For 10 crystals of two elements, the table gives the density of states near the Fermi level and Fermi velocity. These are calculated values, obtained with PBE in CP2K. Before these calculations, all structures had been relaxed with PBEsol. The mean atomic mass is included for reference and follows from the formula, not from any calculation.

| crystal | mean atomic mass (u) | DOS within 0.2 eV of the Fermi level (states/eV per atom) | mean Fermi velocity (×10⁵ m/s) |
|---|---|---|---|
| Co2Ir (CdI2 type) | 103.4 | 2.1 | 2.71 |
| CoRh (WC type) | 80.9 | 1.1 | 3.56 |
| RhRu (P-3m1) | 102.0 | 1.0 | 4.68 |
| FeCo3 (Cmmm) | 58.2 | 0.9 | 3.17 |
| HfIr3 (Cu3Au type) | 188.8 | 0.7 | 5.11 |
| AuPd (WC type) | 151.7 | 0.6 | 5.47 |
| WP (WC type) | 107.4 | 0.4 | 6.91 |
| AlCu (P3m1) | 45.3 | 0.3 | 7.48 |
| YC2 (I4/mmm) | 37.6 | 0.3 | 9.62 |
| Si3C (R3m) | 24.1 | 0.2 | 8.04 |

Of all the crystals listed, YC2 has the highest Fermi velocity (9.62 ×10⁵ m/s) and Co2Ir the lowest (2.71 ×10⁵ m/s). On the whole, a higher density of states near the Fermi level goes with a lower Fermi velocity, but not in every case. Compare CoRh and FeCo3. The density of states near the Fermi level is higher for CoRh (1.1 states/eV per atom against 0.9 states/eV per atom), but the Fermi velocity of CoRh is higher (3.56 ×10⁵ m/s against 3.17 ×10⁵ m/s), contrary to the trend.